The table lists the minimum direct gap, formation energy and volume per atom of 17 crystals that contain germanium. All values were calculated with PBEsol in GPAW 26.7.0.

```
crystal             minimum direct gap (eV)  formation energy (eV/atom)  volume per atom (Å³)
Ge4SnTe3Se2 (Cm)                      0.236                       −0.18                25.253
GeC2O6 (C222)                         4.046                       −0.98                10.531
HfSi2GeO8 (Imm2)                      2.662                       −2.55                 9.541
SiGeO4 (P2)                           4.131                       −2.19                13.221
Ti2SiGeN4O2 (P1)                      2.568                       −1.45                14.802
SiGe (C2/c)                           0.577                        0.01                21.444
Ba3GeTe4 (Pm-3m)                      1.039                       −1.18                38.902
SiGe3 (P3m1)                          0.221                        0.03                22.155
Si3GeC2 (C222_1)                      0.231                        0.17                13.316
CaGeH2O4 (I-42d)                      4.228                       −1.91                10.221
Cs3CuGe4 (Pmmn)                       1.012                       −0.21                34.106
TiGeO4 (P-42_1m)                      1.456                       −2.38                 9.957
Si3GeSn (Cm)                          0.523                        0.08                23.155
Si5Ge6Pb (C2)                         0.485                        0.09                22.739
TaAlGe2O6 (P4/mmm)                    1.204                       −2.01                11.447
ZnGeN2 (R-3m)                         1.030                        0.07                 9.481
SiGeSnPbO8 (P2)                       0.976                       −1.66                10.525
```

The minimum direct gap is largest for CaGeH2O4, with 4.228 eV. It is smallest for SiGe3, with 0.221 eV. Most crystals with a higher formation energy have a smaller minimum direct gap. The rule is not strict.

GeC2O6 and TaAlGe2O6 go against this tendency. The formation energy of GeC2O6 is higher, −0.98 eV/atom against −2.01 eV/atom. Yet its minimum direct gap is larger, 4.046 eV against 1.204 eV. The tendency also fails for CaGeH2O4 and HfSi2GeO8. Of the two, CaGeH2O4 has the higher formation energy, −1.91 eV/atom against −2.55 eV/atom. Even so, its minimum direct gap of 4.228 eV is larger than the value of 2.662 eV for HfSi2GeO8. If only the 8 crystals that contain oxygen are counted, the mean minimum direct gap is 2.659 eV. The other crystals give a mean of 0.595 eV.